# Crystals that contain iodine and their computed density, mean nearest-neighbour distance and band gap

For 8 crystals that contain iodine I ran PBE+D3 calculations in Quantum ESPRESSO. The table shows the resulting density, mean nearest-neighbour distance and band gap. I didn't compute the mean atomic mass. It is simply worked out from the formula.

```
crystal,density (g/cm³),mean atomic mass (u),mean nearest-neighbour distance (Å),band gap (eV)
LiI (rock salt),4.252,67,2.9676,4.4
Zn2AsI (P3m1),5.024,83,2.4916,0.3
Zn2SbI (P3m1),5.023,95,2.6403,0.0
BiIO (P4/nmm),7.801,117,2.7029,1.6
AgI (rock salt),6.988,117,3.0327,0.6
SbI2 (I4/mmm),6.125,125,3.3245,0.0
LaI2 (I4/mmm),6.065,131,3.3575,0.0
BiI2 (I4/mmm),7.260,154,3.3875,0.0
```

I get the largest mean nearest-neighbour distance for BiI2, 3.3875 Å, and the smallest mean nearest-neighbour distance for Zn2AsI, 2.4916 Å. I see a tendency for a larger mean nearest-neighbour distance to come with a higher mean atomic mass, with a few entries that don't follow it. It doesn't hold for every pair. For LiI I get a mean nearest-neighbour distance of 2.9676 Å and a mean atomic mass of 67 u, for Zn2SbI a mean nearest-neighbour distance of 2.6403 Å and a mean atomic mass of 95 u, so LiI has the larger mean nearest-neighbour distance but its mean atomic mass is lower.